### Crystals of space group R-3m and their calculated Poisson's ratio, elastic constant C11 and elastic constant C13

For 10 crystals of space group R-3m, the Poisson's ratio, elastic constant C11 and elastic constant C13 given in the table were obtained from PET-OMAD-S calculations performed with UPET 0.3.1.

| crystal | Poisson's ratio | C11 (GPa) | C13 (GPa) |
|---|---|---|---|
| Pb2HN | 0.169 | 104.7 | 23.63 |
| Zr2Hf3N5 | 0.258 | 438.9 | 187.84 |
| NaRhO2 | 0.270 | 270.6 | 70.76 |
| Ni3Pb2O2 | 0.276 | 129.8 | 39.34 |
| InSbTe2 | 0.280 | 60.4 | 27.96 |
| CdPbSe2 | 0.316 | 85.0 | 43.40 |
| Ni3Pb2Se2 | 0.327 | 86.1 | 49.50 |
| GaAuO2 | 0.336 | 245.0 | 108.39 |
| Ni3Pb2S2 | 0.337 | 90.4 | 51.31 |
| Al2Cu5Ag | 0.400 | 222.7 | 75.27 |

A higher elastic constant C11 is mostly found in crystals whose elastic constant C13 is also higher. Not all pairs follow the trend. For CdPbSe2, the elastic constant C13 is higher than for Pb2HN (43.40 GPa against 23.63 GPa), while the elastic constant C11 of CdPbSe2 (85.0 GPa) is lower than that of Pb2HN (104.7 GPa). The series Ni3Pb2O2 39.34 GPa, Ni3Pb2S2 51.31 GPa, Ni3Pb2Se2 49.50 GPa shows an elastic constant C13 that rises at some steps down the group and falls at others.